## Computed bulk modulus and basal-plane thermal expansion coefficient at 300 K of crystals that contain yttrium

All values in the table below are results of calculations with PBEsol in VASP. They give the bulk modulus and basal-plane thermal expansion coefficient at 300 K of 19 crystals that contain yttrium.

| crystal | bulk modulus (GPa) | basal-plane thermal expansion coefficient at 300 K (×10⁻⁶/K) |
|---|---|---|
| YScAlN3 (P3m1) | 203 | 8.98 |
| YScGaN3 (P3m1) | 195 | 10.43 |
| YSc2InN4 (R-3m) | 191 | 8.99 |
| YScInN3 (P3m1) | 187 | 8.90 |
| Y2ScInN4 (P4mm) | 176 | 12.31 |
| Y2O3 (P-3m1) | 151 | 9.39 |
| YScN2 (P3m1) | 141 | 7.57 |
| YN (P6_3/mmc) | 138 | 4.63 |
| YC2 (I4/mmm) | 124 | 13.09 |
| YAu2 (I4/mmm) | 115 | 14.88 |
| YZn5 (P6/mmm) | 94 | 16.45 |
| YTe (WC type) | 66 | 11.20 |
| LiYS2 (R-3m) | 53 | 16.08 |
| YTlS2 (R-3m) | 52 | 12.54 |
| KYS2 (R-3m) | 47 | 11.84 |
| CsYS2 (R-3m) | 46 | 12.97 |
| YTlSe2 (R-3m) | 45 | 13.70 |
| LiYTe2 (R-3m) | 36 | 18.96 |
| CsYTe2 (R-3m) | 30 | 14.13 |

The basal-plane thermal expansion coefficient at 300 K ranges from 4.63 ×10⁻⁶/K for YN to 18.96 ×10⁻⁶/K for LiYTe2. A larger basal-plane thermal expansion coefficient at 300 K goes, as a rule, with a lower bulk modulus. A counterexample is provided by YScGaN3 and YN. The basal-plane thermal expansion coefficient at 300 K is 10.43 ×10⁻⁶/K for YScGaN3 and 4.63 ×10⁻⁶/K for YN, so that of YScGaN3 is larger. The bulk modulus is 195 GPa for YScGaN3 and 138 GPa for YN, so that of YScGaN3 is higher. A mean basal-plane thermal expansion coefficient at 300 K of 8.83 ×10⁻⁶/K is found for the 7 crystals that contain nitrogen, and one of 13.77 ×10⁻⁶/K for the rest.